# Table of volume per atom and lattice parameter c for crystals of space group C2/c

Using SIESTA at the optB88-vdW level, we calculated the volume per atom and lattice parameter c of 9 crystals of space group C2/c. The results are tabulated below.

| crystal | volume per atom (Å³) | c (Å) |
|---|---|---|
| RhRu2 | 13.96 | 5.12 |
| IrRu2 | 14.10 | 5.13 |
| LaNbO4 | 14.13 | 5.24 |
| SbO2 | 13.28 | 5.45 |
| MgGeO3 | 12.29 | 5.58 |
| MgTiO3 | 12.69 | 5.72 |
| SbS2 | 24.43 | 6.62 |
| TiGa2O5 | 10.55 | 7.03 |
| SbSe2 | 28.92 | 7.58 |

There is no obvious connection between the lattice parameter c and the volume per atom of these crystals. The 3 crystals that contain antimony have a mean volume per atom of 22.21 Å³, compared with 12.95 Å³ for the rest.